**Crystals that contain tin: computed band gaps**

The table lists the band gaps of 13 crystals that contain tin, which we calculate with G0W0@HSE06 in VASP. The crystal structures stem from an earlier relaxation with r2SCAN. Unlike the other columns, the mean atomic mass results from the formula alone.

| crystal | structure | mean atomic mass (u) | band gap (eV) |
|---|---|---|---|
| Mg2GeSnO6 | R3 | 33.59 | 6.191 |
| Hf3SnO8 | P2 | 65.18 | 6.184 |
| Ca3HfSnO7 | I4mm | 44.12 | 5.310 |
| WSnO5 | C2 | 54.65 | 4.374 |
| ZnSnO3 | R-3 | 46.42 | 3.896 |
| BaCaSn2O6 | P4/mmm | 51.08 | 3.617 |
| ZrSnPb2O6 | P4/mmm | 72.03 | 3.370 |
| HfSnS4 | I-4 | 70.91 | 3.301 |
| ZnGa2SnN4 | I-42m | 47.45 | 2.146 |
| MgAg2SnS4 | Ama2 | 60.87 | 1.644 |
| ZnSnP2 | P-4m2 | 61.51 | 1.504 |
| Hf3SnS8 | P2 | 75.89 | 1.215 |
| ZnSnAs2 | P-4m2 | 83.48 | 0.603 |

The mean atomic mass and the band gap tend to run in opposite directions: where the mean atomic mass is higher, the band gap is usually smaller. A comparison of Hf3SnO8 and ZnGa2SnN4 runs against this tendency. Hf3SnO8 has the higher mean atomic mass of the two (65.18 u against 47.45 u), while its band gap (6.184 eV) is larger than that of ZnGa2SnN4 (2.146 eV). The 7 crystals that contain oxygen have a mean band gap of 4.706 eV, and the others have one of 1.736 eV. Mg2GeSnO6 gives the largest band gap, 6.191 eV. At the other end, ZnSnAs2 gives 0.603 eV.